# Calculated lattice parameter a and maximum zone-centre phonon frequency without LO shift for crystals with the zinc-blende structure

We calculated the lattice parameter a and maximum zone-centre phonon frequency without LO shift of 15 crystals with the zinc-blende structure with optB86b-vdW, using VASP. The results are collected in the table.

```
crystal  a (Å)  max. phonon at Γ, no LO shift (cm⁻¹)
BAs      4.809                                   681
AlN      4.389                                   649
GaN      4.521                                   530
AlP      5.489                                   432
SiGe     5.567                                   399
AlAs     5.709                                   351
AlSb     6.201                                   309
GaAs     5.706                                   258
GeSn     6.160                                   223
GaSb     6.162                                   215
InAs     6.144                                   204
GaGe     5.740                                   194
GePb     6.413                                   176
CdSe     6.149                                   163
CuBr     5.664                                   132
```

- The lattice parameter a and the maximum zone-centre phonon frequency without LO shift mostly moved in opposite directions: where the lattice parameter a was larger, the maximum zone-centre phonon frequency without LO shift was usually lower.
- AlSb and CuBr went against the tendency. The lattice parameter a was larger for AlSb (6.201 Å) than for CuBr (5.664 Å), while the maximum zone-centre phonon frequency without LO shift of AlSb (309 cm⁻¹) was higher than that of CuBr (132 cm⁻¹).
- Along AlN 649 cm⁻¹, AlP 432 cm⁻¹, AlAs 351 cm⁻¹, AlSb 309 cm⁻¹, with one element stepping down its group, each step lowered the maximum zone-centre phonon frequency without LO shift.